Listed here are 9 films with (110) faces together with their density of states near the Fermi level and maximum atomic spin moment, which were computed with PBE using GPAW.

| crystal | crystal structure | film | DOS within 0.2 eV of the Fermi level (states/eV per atom) | max. spin moment of an atom (μB) |
|---|---|---|---|---|
| AlCoCu(110) | half-Heusler | 7.8 Å | 0.84 | 1.321 |
| MnNi2(110) | – | 8 Å, Ni at the surface | 1.15 | 3.772 |
| Fe2PdPt(110) | P4/mmm | 3.8 Å | 1.04 | 3.046 |
| CoRh(110) | P4/mmm | 5.6 Å | 1.73 | 1.860 |
| Zn2CuO3(110) | – | 10 Å, Cu at the surface | 0.33 | 0.427 |
| MnFe2Ni(110) | Pmmm | 4.1 Å | 1.13 | 3.615 |
| TiCo2Pt(110) | – | 8 Å, Pt at the surface | 1.13 | 1.606 |
| CoGe(110) | CsCl type | 10.4 Å | 0.59 | 0.725 |
| HfCo(110) | CsCl type | 13.4 Å | 0.68 | 0.914 |

The maximum atomic spin moment ranges from 0.427 μB for Zn2CuO3(110) up to 3.772 μB for MnNi2(110). The maximum atomic spin moment and the density of states near the Fermi level tend to rise together: where the maximum atomic spin moment is larger, the density of states near the Fermi level is mostly higher too. This is not without exceptions. MnFe2Ni(110), whose maximum atomic spin moment of 3.615 μB is larger than that of CoRh(110) (1.860 μB), has a density of states near the Fermi level of 1.13 states/eV per atom, which is lower than the 1.73 states/eV per atom of CoRh(110).